**Calculated band gap, mean nearest-neighbour distance, lattice parameter c and lattice parameter b of crystals of space group Ima2**

Calculations with PBE+D3(BJ) in Quantum ESPRESSO were carried out for 7 crystals of space group Ima2. The table gives the resulting band gap, mean nearest-neighbour distance, lattice parameter c and lattice parameter b.

| crystal | band gap (eV) | mean nearest-neighbour distance (Å) | c (Å) | b (Å) |
|---|---|---|---|---|
| Al2CO | 0.000 | 1.91 | 9.17 | 6.2634 |
| BeIBr | 4.447 | 2.26 | 10.80 | 5.8531 |
| SiSeS | 2.007 | 2.20 | 9.67 | 5.5877 |
| SiPCl | 1.405 | 2.20 | 10.73 | 4.9531 |
| SiPBr | 0.966 | 2.26 | 11.19 | 4.9135 |
| SiPI | 0.211 | 2.34 | 11.72 | 5.0210 |
| BeBrCl | 5.778 | 2.08 | 10.09 | 5.4114 |

The lattice parameter c ranges from 9.17 Å for Al2CO to 11.72 Å for SiPI. Crystals with a larger lattice parameter c tend to have a larger mean nearest-neighbour distance as well, although the relation is not strict. Not every pair follows the trend, however. BeBrCl has a larger lattice parameter c than SiSeS, with 10.09 Å compared with 9.67 Å, but its mean nearest-neighbour distance of 2.08 Å is smaller than the 2.20 Å of SiSeS. Along the series SiPCl 10.73 Å, SiPBr 11.19 Å, SiPI 11.72 Å, in which a single element is exchanged for the one below it in its group, the lattice parameter c becomes larger at each step. Among the crystals in the table, 3 contain phosphorus. Their mean lattice parameter c is 11.21 Å, while that of the rest is 9.93 Å.